Table of lattice parameter b, Poisson's ratio and lattice parameter a for crystals of space group Pm that contain sulfur

The lattice parameter b, Poisson's ratio and lattice parameter a of 12 crystals of space group Pm that contain sulfur follow. They were calculated with UPET, using PET-OMAD-S+D3(BJ).

| crystal | b (Å) | Poisson's ratio | a (Å) |
|---|---|---|---|
| ZrHf3Pb4S12 | 3.675 | 0.21 | 8.55 |
| Zr3HfPb4S12 | 3.687 | 0.22 | 8.54 |
| Bi4Sb4Te6Se5S | 4.126 | 0.30 | 7.15 |
| Bi4Sb4Te6Se3S3 | 4.105 | 0.30 | 7.11 |
| Bi4Sb4Te6SeS5 | 4.086 | 0.30 | 7.08 |
| Mg3Cd5S8 | 4.046 | 0.39 | 7.00 |
| MgZn2CdS4 | 3.872 | 0.35 | 6.69 |
| W2Mo2Te5SeS2 | 3.331 | 0.24 | 5.73 |
| Mo4Te5S3 | 3.306 | 0.24 | 5.70 |
| WMoTeSe2S | 3.249 | 0.23 | 5.61 |
| Mo4Te3Se2S3 | 3.258 | 0.27 | 5.60 |
| WMoSe2S2 | 3.175 | 0.23 | 5.49 |

ZrHf3Pb4S12 has the largest lattice parameter a in the table, 8.55 Å. WMoSe2S2 has the smallest lattice parameter a, 5.49 Å. The lattice parameter a and the lattice parameter b tend to rise together. A larger lattice parameter a usually comes with a larger lattice parameter b. Compare ZrHf3Pb4S12 and Bi4Sb4Te6SeS5. The lattice parameter a of ZrHf3Pb4S12 is larger: 8.55 Å against 7.08 Å. But its lattice parameter b is smaller: 3.675 Å against 4.086 Å. Crystals that contain molybdenum: 5 entries, mean lattice parameter a 5.63 Å. All others: mean lattice parameter a 7.45 Å.